This page collects calculated degree of spin polarisation near the Fermi level and density of states near the Fermi level for 7 crystals of the NiAs type. The calculations were carried out in FLEUR MaX-R8.1 at the LDA (VWN) level. The calculations were done on structures that had previously been relaxed with PBEsol.

| crystal | degree of spin polarisation (%) | DOS within 0.2 eV of the Fermi level (states/eV per atom) |
|---|---|---|
| FeAs | 31.40 | 0.9 |
| MnAs | 20.11 | 0.8 |
| CrAs | 18.60 | 0.7 |
| CrSb | 20.04 | 0.6 |
| MnS | 22.50 | 0.6 |
| MnBi | 1.66 | 0.6 |
| GdN | 98.81 | 0.1 |

For FeAs, a density of states near the Fermi level of 0.9 states/eV per atom is calculated, which is the highest in the table. The lowest density of states near the Fermi level is that of GdN, 0.1 states/eV per atom. No clear relation between density of states near the Fermi level and degree of spin polarisation near the Fermi level is seen in this table. Averaged over the 3 crystals that contain arsenic, the density of states near the Fermi level is 0.8 states/eV per atom. For the remaining crystals, the average is 0.5 states/eV per atom.